### Table: band gap and electron affinity of films with (001) faces

The 10 films with (001) faces in the following table were each treated with PBE+rVV10L in VASP 6.6.1, and the table shows the calculated band gap and electron affinity. The crystal structures had been relaxed with PBE before these calculations were carried out.

```
crystal,crystal structure,film,band gap (eV),electron affinity (eV)
MgZnCdO3(001),–,"9 Å, Cd at the surface",0.17,4.36
TiO2(001),Pnma,9.1 Å,2.44,4.15
Ge(001),P4_32_12,"8.9 Å, H-capped",1.30,3.84
ZrSiO4(001),I4_1/a,8.0 Å,4.00,3.40
Mg2ZnO3(001),–,"9 Å, Mg at the surface",1.24,3.20
LuTaO4(001),P2/c,7.9 Å,3.15,3.18
TlBr(001),rock salt,16.9 Å,2.38,3.05
LuN(001),rock salt,7.1 Å,0.36,3.00
MgTiN2(001),Pnma,7.1 Å,1.59,2.83
CaMgZnO3(001),–,"9 Å, Ca at the surface",1.25,1.72
```

The electron affinity and the band gap do not appear to be related in any clear way for these crystals. With an electron affinity of 3.20 eV, Mg2ZnO3(001) is very close to LuTaO4(001) (3.18 eV), but the band gap differs markedly between the two (1.24 eV against 3.15 eV). The largest band gap here is that of ZrSiO4(001), 4.00 eV, and the smallest is found for MgZnCdO3(001), 0.17 eV.